### Band gap and electron affinity: calculated values for films that contain oxygen

Below are the band gap and electron affinity of 13 films that contain oxygen. Each value was computed with r2SCAN in VASP. The structures were not relaxed with the method used here but were obtained earlier with PBEsol.

<table>
<tr><th>crystal</th><th>crystal structure</th><th>film</th><th>band gap (eV)</th><th>electron affinity (eV)</th></tr>
<tr><td>ZrSiO4(100)</td><td>I-4m2</td><td>9.3 Å</td><td>3.254</td><td>2.3</td></tr>
<tr><td>LiInO2(11-20)</td><td>R-3m</td><td>9.5 Å</td><td>2.021</td><td>3.6</td></tr>
<tr><td>ZrHfO4(100)</td><td>P2_1</td><td>10.1 Å</td><td>3.855</td><td>3.5</td></tr>
<tr><td>SnO2(001)</td><td>rutile</td><td>9.6 Å</td><td>1.076</td><td>5.8</td></tr>
<tr><td>Lu2Si2O7(110)</td><td>C2/m</td><td>15.9 Å</td><td>4.714</td><td>2.2</td></tr>
<tr><td>HfO2(100)</td><td>–</td><td>12 Å, O at the surface</td><td>4.562</td><td>3.5</td></tr>
<tr><td>TaNO(001)</td><td>P2_1/c</td><td>5.1 Å</td><td>2.277</td><td>4.9</td></tr>
<tr><td>Hf3S2O4(100)</td><td>–</td><td>8 Å, S at the surface</td><td>1.933</td><td>5.0</td></tr>
<tr><td>MgZn3O4(010)</td><td>Cm</td><td>4.9 Å</td><td>2.323</td><td>3.7</td></tr>
<tr><td>LaNbSi2O8(100)</td><td>I-4m2</td><td>3.4 Å</td><td>1.627</td><td>5.3</td></tr>
<tr><td>SiGeN2O(010)</td><td>Cm</td><td>8.9 Å</td><td>2.438</td><td>4.4</td></tr>
<tr><td>Si2N2O(010)</td><td>Cmc2_1</td><td>8.3 Å</td><td>3.529</td><td>3.3</td></tr>
<tr><td>Al2O3(0001)</td><td>R-3c</td><td>10.9 Å</td><td>5.632</td><td>1.3</td></tr>
</table>

SnO2(001) has the largest electron affinity in the table (5.8 eV). The smallest electron affinity is found for Al2O3(0001) (1.3 eV). Crystals with a larger electron affinity tend to have a smaller band gap. HfO2(100) and ZrSiO4(100) run against this tendency. Although the electron affinity of HfO2(100) is larger, 3.5 eV as against 2.3 eV, its band gap (4.562 eV) is larger than that of ZrSiO4(100) (3.254 eV). Another exception is SiGeN2O(010). Its electron affinity of 4.4 eV is larger than the 3.6 eV of LiInO2(11-20), yet its band gap, 2.438 eV, is larger than that of LiInO2(11-20) (2.021 eV).